Band gap, work function, density of states near the Fermi level and surface energy of films with (010) faces: calculated values

This table contains 9 films with (010) faces. For each, the band gap, work function, density of states near the Fermi level and surface energy were calculated with PBE in ABINIT 10.8.3.

```json
[
  {"crystal": "PtSi(010)", "crystal structure": "Pnma", "film": "5.5 Å", "band gap (eV)": 0.00, "work function (eV)": 4.81, "DOS within 0.2 eV of the Fermi level (states/eV per atom)": 0.4, "surface energy (J/m²)": 1.412},
  {"crystal": "BaSb2(010)", "crystal structure": "C2/m", "film": "12.9 Å", "band gap (eV)": 0.00, "work function (eV)": 3.43, "DOS within 0.2 eV of the Fermi level (states/eV per atom)": 0.5, "surface energy (J/m²)": 0.323},
  {"crystal": "ZrPtGe2(010)", "crystal structure": "Pmn2_1", "film": "12.5 Å", "band gap (eV)": 0.00, "work function (eV)": 3.78, "DOS within 0.2 eV of the Fermi level (states/eV per atom)": 0.5, "surface energy (J/m²)": 1.093},
  {"crystal": "Ru2AsP(010)", "crystal structure": "Pmc2_1", "film": "19.4 Å", "band gap (eV)": 0.00, "work function (eV)": 4.18, "DOS within 0.2 eV of the Fermi level (states/eV per atom)": 0.5, "surface energy (J/m²)": 1.862},
  {"crystal": "ZrTiSi2(010)", "crystal structure": "Pmn2_1", "film": "6.8 Å", "band gap (eV)": 0.00, "work function (eV)": 2.74, "DOS within 0.2 eV of the Fermi level (states/eV per atom)": 0.6, "surface energy (J/m²)": 2.366},
  {"crystal": "In4Sn(010)", "crystal structure": "C2/m", "film": "7.1 Å", "band gap (eV)": 0.00, "work function (eV)": 3.98, "DOS within 0.2 eV of the Fermi level (states/eV per atom)": 0.6, "surface energy (J/m²)": 0.345},
  {"crystal": "HfTiSi4(010)", "crystal structure": "Amm2", "film": "7.2 Å", "band gap (eV)": 0.00, "work function (eV)": 4.54, "DOS within 0.2 eV of the Fermi level (states/eV per atom)": 0.7, "surface energy (J/m²)": 1.905},
  {"crystal": "ZrTiSi4(010)", "crystal structure": "Amm2", "film": "5.4 Å", "band gap (eV)": 0.00, "work function (eV)": 4.38, "DOS within 0.2 eV of the Fermi level (states/eV per atom)": 0.8, "surface energy (J/m²)": 1.991},
  {"crystal": "W2Mo(010)", "crystal structure": "Cmmm", "film": "14.3 Å", "band gap (eV)": 0.00, "work function (eV)": 3.98, "DOS within 0.2 eV of the Fermi level (states/eV per atom)": 0.9, "surface energy (J/m²)": 3.660}
]
```

In the table, the surface energy of W2Mo(010) (3.660 J/m²) is the highest, and that of BaSb2(010) (0.323 J/m²) the lowest. In most cases, a higher surface energy goes with a higher density of states near the Fermi level. The tendency does not hold for Ru2AsP(010) compared with In4Sn(010). Although the surface energy of Ru2AsP(010) is higher, at 1.862 J/m² against 0.345 J/m², its density of states near the Fermi level of 0.5 states/eV per atom is lower than the 0.6 states/eV per atom of In4Sn(010).